Table of volume per atom, Fermi velocity and density for crystals of two elements

The table listed the volume per atom, Fermi velocity and density of 9 crystals of two elements, calculated with HISS in the unnamed code.

| crystal | structure | volume per atom (Å³) | mean Fermi velocity (×10⁵ m/s) | density (g/cm³) |
|---|---|---|---|---|
| TaN | rock salt | 10.41 | 12.15 | 15.5 |
| VW3 | Fm-3m | 14.99 | 8.52 | 16.7 |
| GaSb | rock salt | 23.28 | 12.80 | 6.8 |
| TiW3 | Fm-3m | 15.63 | 6.82 | 15.9 |
| GaBi | rock salt | 25.71 | 13.95 | 9.0 |
| TaAs | rock salt | 17.54 | 7.63 | 12.1 |
| GaAs | rock salt | 18.63 | 10.11 | 6.4 |
| Pt3Rh | Cu3Au type | 14.59 | 4.07 | 19.6 |
| W3Mo | Fm-3m | 15.64 | 6.78 | 17.2 |

Of the crystals listed, Pt3Rh had the highest density, 19.6 g/cm³, and GaAs had the lowest density, 6.4 g/cm³. Crystals with a higher Fermi velocity tended to have a lower density. Not every crystal followed this tendency. GaBi, with a Fermi velocity of 13.95 ×10⁵ m/s, had a higher Fermi velocity than GaAs (10.11 ×10⁵ m/s), yet its density of 9.0 g/cm³ was higher than the 6.4 g/cm³ of GaAs. The density increased at every step along GaAs 6.4 g/cm³, GaSb 6.8 g/cm³, GaBi 9.0 g/cm³, in which only one element changed, moving down its group. For the 3 crystals that contain gallium, the mean density came to 7.4 g/cm³. The remaining crystals averaged 16.2 g/cm³.